For 7 crystals of space group Pnma, the table gives the net spin moments per atom as calculated with PBE in FLEUR MaX-R8.1. The mean atomic mass is not a calculated result but follows from the formula.

| crystal | net moment per atom (μB) | mean atomic mass (u) |
|---|---|---|
| Co2Ge | 0.40 | 63.5 |
| FeB | 0.58 | 33.3 |
| MnNiP | 0.74 | 48.2 |
| MnNiGe | 1.00 | 62.1 |
| MnCoSi | 1.14 | 47.3 |
| MnAsS | 1.33 | 54.0 |
| GdScO3 | 1.40 | 50.0 |

At 1.40 μB, the net spin moment per atom of GdScO3 is the largest in the table. At 0.40 μB, that of Co2Ge is the smallest. No clear trend connects mean atomic mass with net spin moment per atom in this table.